Density, elastic constant C13, formation energy and mean nearest-neighbour distance across crystals that contain tellurium

I ran PET-OMat-S calculations in UPET 0.3.1 for 12 crystals that contain tellurium. The table gives their density, elastic constant C13, formation energy and mean nearest-neighbour distance.

```
crystal,density (g/cm³),C13 (GPa),formation energy (eV/atom),mean nearest-neighbour distance (Å)
Sc2TeSe (R-3m),5.3,52.8,-1.3657,2.7769
Fe2Te3 (P-31c),8.0,46.7,-0.0589,2.5493
MgCu2SnTe4 (I-4),5.3,35.0,-0.3173,2.6552
Zr2InTe3 (P-3m1),6.5,34.7,-0.6079,3.0019
Pb4TeSe2S (R3m),7.8,34.1,-0.5153,3.0957
Mg4SnTeSe4 (R3m),4.7,32.4,-0.9757,2.8089
Cd5Te4Se (R3m),5.5,23.2,-0.4849,2.8114
Cd4HgTe4Se (R3m),5.9,22.6,-0.4221,2.8141
KLaTeS (R3m),4.1,17.0,-1.6922,3.1239
Ba2MgTe3 (P-6),3.6,10.0,-1.1721,2.9665
Li2FeP2Te6 (P312),5.1,6.7,-0.2076,2.5672
In6Te2SeS12 (I4/m),4.0,4.1,-0.3574,2.5402
```

Crystals with a higher density mostly have a higher elastic constant C13 as well. It is a tendency, not a strict rule. Pb4TeSe2S and Sc2TeSe go against this. Pb4TeSe2S has the higher density, 7.8 g/cm³ against 5.3 g/cm³. Yet its elastic constant C13 is lower, 34.1 GPa against 52.8 GPa. The elastic constant C13 of Sc2TeSe is the highest here, 52.8 GPa. The elastic constant C13 of In6Te2SeS12 is the lowest, 4.1 GPa.